### Table of mean nearest-neighbour distance and density, crystals of space group Cm

We calculated mean nearest-neighbour distance and density for 16 crystals of space group Cm. The runs used PBE+D3 in SIESTA 5.4.2. Results are in the table. Mean atomic mass comes from the chemical formula, not from the calculations.

\begin{tabular}{lrrr}
\hline
crystal & mean nearest-neighbour distance (Å) & density (g/cm³) & mean atomic mass (u) \\
\hline
Al2GaInSbAs5 & 2.5253 & 4.68 & 73 \\
In4SbAsP2 & 2.6264 & 5.07 & 90 \\
AlGa5As6 & 2.4835 & 4.82 & 69 \\
InAlN2 & 1.9716 & 5.38 & 42 \\
GaIn2N3 & 2.0595 & 6.47 & 57 \\
AlGa5P6 & 2.3799 & 3.72 & 47 \\
GaIn2Sb3 & 2.7564 & 5.46 & 111 \\
In5SbAs4 & 2.6881 & 5.40 & 100 \\
Zn3Cd4Te6Se & 2.6751 & 5.62 & 106 \\
AlGa5N6 & 1.9410 & 5.53 & 38 \\
MgZn2CdO4 & 2.0164 & 5.18 & 41 \\
In3Sb3Te4SeS4 & 2.7759 & 5.66 & 95 \\
GeSnSb4Te8 & 3.0171 & 6.23 & 121 \\
AlGaIn2N4 & 1.9916 & 5.89 & 48 \\
AlGa5Sb6 & 2.6833 & 5.12 & 92 \\
In3Sb3Te2SeS6 & 2.7231 & 5.22 & 82 \\
\hline
\end{tabular}

Sorting by mean atomic mass roughly sorts by mean nearest-neighbour distance too. A higher mean atomic mass mostly means a larger mean nearest-neighbour distance. An exception: Zn3Cd4Te6Se has a higher mean atomic mass than In3Sb3Te2SeS6 (106 u, 82 u), but a smaller mean nearest-neighbour distance (2.6751 Å, 2.7231 Å). GeSnSb4Te8 has the largest mean nearest-neighbour distance in the table, at 3.0171 Å. AlGa5N6 has the smallest, at 1.9410 Å.